This table lists the band gap, effective hole mass and effective electron mass of 17 crystals that contain antimony. All values were calculated with PBEsol in FLEUR MaX-R8.1. The crystal structures were relaxed beforehand, with r2SCAN.

| crystal | band gap (eV) | hole mass (mₑ) | electron mass (mₑ) |
|---|---|---|---|
| RbMgSb (P4/nmm) | 1.078 | 0.5 | 0.173 |
| RbLi2Sb (Heusler) | 1.157 | 0.2 | 0.424 |
| Li9Sb2As (Immm) | 0.746 | 0.3 | 0.374 |
| NaLi2LaSb2 (P-3m1) | 0.311 | 0.3 | 0.373 |
| Al2Ga2SbAs3 (Cmm2) | 0.383 | 0.1 | 0.054 |
| InAlSb2 (P3m1) | 0.304 | 0.1 | 0.031 |
| Li2ScSbS4 (C2/m) | 1.083 | 0.6 | 0.833 |
| CsMgSb (P4/nmm) | 0.813 | 0.5 | 0.290 |
| Sr4Sb2O (I4/mmm) | 0.943 | 0.3 | 0.213 |
| Li3Sb (P6_3/mmc) | 0.451 | 0.4 | 0.280 |
| InAlSb2 (R3m) | 0.310 | 0.1 | 0.027 |
| Al2SbAs (P-4m2) | 0.621 | 0.2 | 0.123 |
| TlSbO3 (R-3) | 2.562 | 0.9 | 0.760 |
| Na3Sb (P6_3/mmc) | 0.405 | 0.2 | 0.063 |
| Al3GaSbAs3 (R3m) | 0.533 | 0.2 | 0.093 |
| CsLi2Sb (Heusler) | 0.730 | 0.2 | 0.376 |
| NaSrSb (half-Heusler) | 1.468 | 3.3 | 0.171 |

Start with the extremes. Li2ScSbS4 has the largest effective electron mass in the table, at 0.833 mₑ. InAlSb2 (R3m) has the smallest, at 0.027 mₑ. Now compare effective electron mass and band gap. Crystals with a larger effective electron mass mostly have a larger band gap as well. This is a tendency, not a strict rule. Not every pair follows the trend. For CsLi2Sb the effective electron mass is 0.376 mₑ and the band gap is 0.730 eV. For NaSrSb they are 0.171 mₑ and 1.468 eV. So CsLi2Sb has the larger effective electron mass, but its band gap is smaller. Split the table in two. The 5 crystals that contain aluminium have a mean effective electron mass of 0.066 mₑ. The others have a mean of 0.361 mₑ.